## Fermi velocity and density of states near the Fermi level in a set of crystals of the CsCl type

All values in the table are calculated results: the Fermi velocity and density of states near the Fermi level of 10 crystals of the CsCl type, obtained with WC in Elk 10.4.9. All crystal structures come from an earlier relaxation with PBEsol.

| crystal | mean Fermi velocity (×10⁵ m/s) | DOS within 0.2 eV of the Fermi level (states/eV per atom) |
|---|---|---|
| NbV | 4.18 | 1.8 |
| CoPt | 2.33 | 1.7 |
| TaNb | 5.70 | 1.4 |
| TiNi | 3.47 | 1.4 |
| LaCd | 3.35 | 1.3 |
| WSi | 4.67 | 1.1 |
| SrTl | 7.57 | 0.6 |
| NbMo | 8.69 | 0.6 |
| AlPt | 9.38 | 0.3 |
| TiFe | 4.79 | 0.3 |

When we compare the Fermi velocity with the density of states near the Fermi level, we see that a higher Fermi velocity usually comes with a lower density of states near the Fermi level. NbV and LaCd depart from this pattern. The Fermi velocity is higher for NbV (4.18 ×10⁵ m/s) than for LaCd (3.35 ×10⁵ m/s), yet the density of states near the Fermi level of NbV, at 1.8 states/eV per atom, is higher than the 1.3 states/eV per atom found for LaCd.